Elastic constant C12 and mean nearest-neighbour distance of crystals that contain tantalum

Calculations with MACE-MPA-0 in MACE supplied the elastic constant C12 and mean nearest-neighbour distance shown for the 19 crystals that contain tantalum in this table.

| crystal | structure | C12 (GPa) | mean nearest-neighbour distance (Å) |
|---|---|---|---|
| TaBO4 | I4_1/amd | 26 | 1.5750 |
| Ta2Si3C5 | P3m1 | 123 | 1.9488 |
| TaNb5N6 | P3m1 | 199 | 1.9676 |
| TiTaO4 | P-42_1m | 181 | 1.9911 |
| TaB2 | P6/mmm | 62 | 2.0085 |
| TiTaC | R3m | 143 | 2.1367 |
| TiTaN2 | R-3m | 178 | 2.1474 |
| Ta2N | P-31m | 228 | 2.1604 |
| ZrHfTaO6 | P3m1 | 179 | 2.1723 |
| Ba2TaFeO6 | P4/mmm | 96 | 2.1731 |
| TiTa3Nb4C4 | P3m1 | 161 | 2.1830 |
| TaNb3CN3 | R3m | 318 | 2.1989 |
| Ba3Hf2TaO9 | P4/mmm | 88 | 2.2552 |
| HfTa2NbAl2Co6 | P3m1 | 122 | 2.5053 |
| TaFe3 | Cu3Au type | 170 | 2.6121 |
| TaCo3Ru3Mo | P4mm | 185 | 2.6160 |
| TaNb2Ru9 | P-3m1 | 184 | 2.7683 |
| Ta4WMo5 | P4/mmm | 184 | 2.7783 |
| TiTaAl2 | P4/mmm | 73 | 2.8073 |

Whatever the elastic constant C12, the mean nearest-neighbour distance varies without any evident dependence on it in this set. The crystals TiTaO4 and Ta4WMo5 have nearly the same elastic constant C12, 181 GPa and 184 GPa, but their mean nearest-neighbour distance differs clearly, at 1.9911 Å and 2.7783 Å. Of the crystals in the table, TiTaAl2 has the largest mean nearest-neighbour distance, at 2.8073 Å, and TaBO4 has the smallest, at 1.5750 Å.